The following table brings together 10 crystals with the cubic perovskite structure, with density and shear modulus for each, as calculated with PET-OMat-S in the program UPET.

```
crystal,density (g/cm³),shear modulus (GPa)
SrNbO3,5.5,71.26
BaCrO3,6.2,63.81
YTiO3,5.2,45.13
MoPbO3,8.5,42.21
KZnF3,3.8,32.42
CsCuCl3,4.1,18.39
CsCdBr3,4.5,11.49
RbGeBr3,3.8,10.86
TlGeI3,5.3,9.94
RbSnBr3,3.6,8.21
```

Broadly speaking, a higher density goes hand in hand with a higher shear modulus in this table. Not every crystal follows suit. Although TlGeI3 exceeds KZnF3 in density, with 5.3 g/cm³ against 3.8 g/cm³, its shear modulus of 9.94 GPa is lower than that of KZnF3, which is 32.42 GPa. Close as YTiO3 and TlGeI3 are in density (5.2 g/cm³ and 5.3 g/cm³), they stand well apart in shear modulus: 45.13 GPa for YTiO3, 9.94 GPa for TlGeI3. Of all the crystals listed, MoPbO3 has the highest density, namely 8.5 g/cm³, and RbSnBr3 the lowest, namely 3.6 g/cm³.